The table below lists the calculated band gaps of 16 crystals of space group P6_3mc, obtained with r2SCAN in Quantum ESPRESSO. All geometries come from an earlier relaxation with PBE. Keep in mind that the mean atomic mass follows from the formula alone.

\begin{tabular}{lrr}
\hline
crystal & mean atomic mass (u) & band gap (eV) \\
\hline
H4NF & 6.17 & 6.53 \\
PH4F & 9.00 & 6.01 \\
Li2SO & 15.48 & 0.39 \\
CaHClO & 23.13 & 5.84 \\
MgZn2O3 & 33.84 & 1.82 \\
ZrSiC2 & 35.83 & 1.12 \\
NbSiC2 & 36.25 & 0.00 \\
ZnS & 48.72 & 2.52 \\
MgCd2S3 & 57.55 & 1.93 \\
HfSiC2 & 57.65 & 1.29 \\
TaSiC2 & 58.26 & 0.00 \\
WSiC2 & 58.99 & 0.00 \\
WMo3N4 & 65.96 & 0.00 \\
HfC & 95.25 & 1.03 \\
La7Ni3 & 114.84 & 0.00 \\
KNaAu4 & 141.66 & 0.00 \\
\hline
\end{tabular}

The 3 crystals that contain hydrogen have a mean band gap of 6.13 eV. The others average 0.78 eV. If the rows are compared pairwise, the one with the larger band gap usually has the lower mean atomic mass. Compare ZnS with Li2SO. With 2.52 eV against 0.39 eV, ZnS has the larger band gap, and still its mean atomic mass is higher: 48.72 u against 15.48 u.